Band gaps computed for crystals of space group C2/m

For 9 crystals of space group C2/m I have put together the band gaps below. None of these numbers are measured. They come from rSCAN calculations run in VASP. Before these calculations, the structures were relaxed with PBEsol, which is a different method from the one used for the values here. I should add that the mean atomic mass was not calculated in the runs. You get it from the formula alone.

```
crystal     band gap (eV)  mean atomic mass (u)
Zr2TaWC4            0.000                  74.4
LaSc4InN6           1.276                  43.1
NaCrO2              2.575                  26.7
SrCaNi4As4          0.000                  66.2
LiCrO2              2.547                  22.7
Co3RuSi8            0.000                  41.9
KCrO2               2.498                  30.8
ZrHfCo4Si4          0.000                  61.8
BaBiO3              0.161                  78.9
```

As a rough guide, the crystals whose mean atomic mass is higher are mostly the ones whose band gap is smaller. The tendency does not hold for BaBiO3 and Co3RuSi8. Although BaBiO3 has a higher mean atomic mass (78.9 u against 41.9 u), its band gap (0.161 eV) is larger than that of Co3RuSi8 (0.000 eV).

One caution: a calculation of this kind does not show that a crystal can be made. Some of the ones here exist only on paper.